Density, maximum zone-centre phonon frequency without LO shift and band gap of crystals that contain carbon

Below are the density, maximum zone-centre phonon frequency without LO shift and band gap of 10 crystals that contain carbon. All values come from r2SCAN+D3(BJ) calculations run in the unnamed plane-wave code.

| crystal | structure | density (g/cm³) | max. phonon at Γ, no LO shift (cm⁻¹) | band gap (eV) |
|---|---|---|---|---|
| H4C5 | P2_1/c | 1.3 | 3190 | 3.2 |
| H3C4N | P-1 | 1.4 | 3302 | 0.2 |
| H10C15O2 | P-1 | 1.5 | 3231 | 1.9 |
| H9C14NO | P2_1/c | 1.5 | 3551 | 0.6 |
| H3C8N2O2 | P2_1 | 1.7 | 3267 | 1.5 |
| HSeC2 | C2/c | 2.8 | 3223 | 1.1 |
| H2C6S2I2O | P-1 | 3.1 | 3225 | 0.0 |
| Ag2C2SN2O | Pm | 4.0 | 2215 | 2.3 |
| MoSiC2 | P6_3mc | 5.3 | 787 | 0.0 |
| TaNbC2 | P4/mmm | 11.2 | 618 | 0.0 |

Of all entries, H9C14NO has the highest maximum zone-centre phonon frequency without LO shift (3551 cm⁻¹) and TaNbC2 the lowest (618 cm⁻¹). A higher density is, as a rule, accompanied by a lower maximum zone-centre phonon frequency without LO shift. H3C8N2O2 departs from this pattern relative to H4C5. Its density is higher, 1.7 g/cm³ against 1.3 g/cm³, while its maximum zone-centre phonon frequency without LO shift is higher, 3267 cm⁻¹ against 3190 cm⁻¹.